**Calculated maximum shift of a host atom, defect formation energy and density of states near the Fermi level of carbon vacancies in crystals that contain carbon**

The following 14 carbon vacancies in crystals that contain carbon are shown with maximum shift of a host atom, defect formation energy and density of states near the Fermi level. The calculations used PBE and were run in VASP 6.6.1.

| crystal | crystal structure | defect | max. shift of a host atom (Å) | defect formation energy (eV) | DOS within 0.4 eV of the Fermi level (states/eV per atom) |
|---|---|---|---|---|---|
| ZrHf2CN2 | Imm2 | C vacancy, cell of 29 atoms | 0.097 | 1.909 | 0.3 |
| ZrTa2C3 | Pmmm | C vacancy (site 1 of 4), cell of 23 atoms | 0.165 | 0.638 | 0.3 |
| TaC | P6_3mc | C vacancy (site 1 of 2), cell of 31 atoms | 0.231 | 1.206 | 0.4 |
| Ti4CN3 | P4/mmm | C vacancy, cell of 31 atoms | 0.127 | 0.877 | 0.4 |
| NbVC2 | R-3m | C vacancy, cell of 27 atoms | 0.170 | −0.319 | 0.5 |
| Nb4C3N | Fmm2 | C vacancy (site 2 of 2), cell of 23 atoms | 0.046 | 0.955 | 0.6 |
| Si4Ge2SnC3 | P3m1 | C vacancy (site 2 of 3), cell of 29 atoms | 1.293 | −0.043 | 0.2 |
| Si7C | Amm2 | C vacancy, cell of 31 atoms | 0.303 | 0.992 | 0.2 |
| TiMoC2 | R-3m | C vacancy, cell of 27 atoms | 0.129 | −0.359 | 0.4 |
| Si3C | P3m1 | C vacancy (site 1 of 2), cell of 31 atoms | 0.712 | 3.083 | 0.2 |
| Nb2C | CdI2 type | C vacancy, cell of 26 atoms | 0.062 | 2.736 | 0.6 |
| ZrTa4C5 | C2/m | C vacancy (next to 5 Ta and 1 Zr), cell of 29 atoms | 0.114 | 0.558 | 0.3 |
| Zr2CN | P-3m1 | C vacancy (site 1 of 2), cell of 35 atoms | 0.127 | 1.329 | 0.3 |
| Si2GeC | R3m | C vacancy, cell of 27 atoms | 1.449 | −0.913 | 0.2 |

Most pairs of crystals follow one pattern. The one with the higher density of states near the Fermi level has the smaller maximum shift of a host atom. An exception is the C vacancy in NbVC2. It has a higher density of states near the Fermi level than the C vacancy in ZrHf2CN2 (0.5 states/eV per atom and 0.3 states/eV per atom), yet a larger maximum shift of a host atom (0.170 Å and 0.097 Å). The mean maximum shift of a host atom is 0.939 Å for the 4 crystals that contain silicon and 0.127 Å for the rest. Of these crystals, the C vacancy in Si2GeC has the largest maximum shift of a host atom, at 1.449 Å. The C vacancy in Nb4C3N has the smallest maximum shift of a host atom, at 0.046 Å. The defects are neutral. Their energies are for atoms exchanged with the pure elements.